This section records the formation energy and mean nearest-neighbour distance calculated for 17 crystals of space group Cmm2. All values came from LDA calculations carried out in VASP.

| crystal | formation energy (eV/atom) | mean nearest-neighbour distance (Å) |
|---|---|---|
| Hf2VIrO8 | -2.902 | 1.9261 |
| TaNbMo2O8 | -2.679 | 1.9754 |
| TaNb2WO8 | -2.734 | 1.9969 |
| ScHf2NbO8 | -3.697 | 2.0009 |
| Hf2TaIrO8 | -3.042 | 2.0011 |
| LuHf2NbO8 | -3.688 | 2.0106 |
| Y3Al5N8 | -1.555 | 2.0718 |
| WTeSe3O3 | -0.617 | 2.1062 |
| Si2Ge3Pb2C | 0.446 | 2.2520 |
| ZnGa2Se2S2 | -0.707 | 2.3234 |
| SiGeSn2S8 | -0.304 | 2.3414 |
| Sc2ZnSe2S2 | -1.281 | 2.3784 |
| ZnIn2Se2S2 | -0.632 | 2.3926 |
| ZnCd3Se2S2 | -0.634 | 2.4189 |
| SiGeSn2Se8 | -0.064 | 2.5027 |
| TaNbNiMo3 | -0.018 | 2.5863 |
| TaNbAlMo3 | -0.113 | 2.6909 |

Crystals with a larger mean nearest-neighbour distance tended to have a higher formation energy as well. This tendency did not hold for ZnCd3Se2S2 and Si2Ge3Pb2C. Although ZnCd3Se2S2 had the larger mean nearest-neighbour distance (2.4189 Å against 2.2520 Å), its formation energy of -0.634 eV/atom was lower than the 0.446 eV/atom of Si2Ge3Pb2C. The largest mean nearest-neighbour distance in the table was that of TaNbAlMo3 (2.6909 Å), and the smallest was that of Hf2VIrO8 (1.9261 Å).

It should be kept in mind that calculations of this kind did not establish that each crystal could be prepared, and some existed only in theory.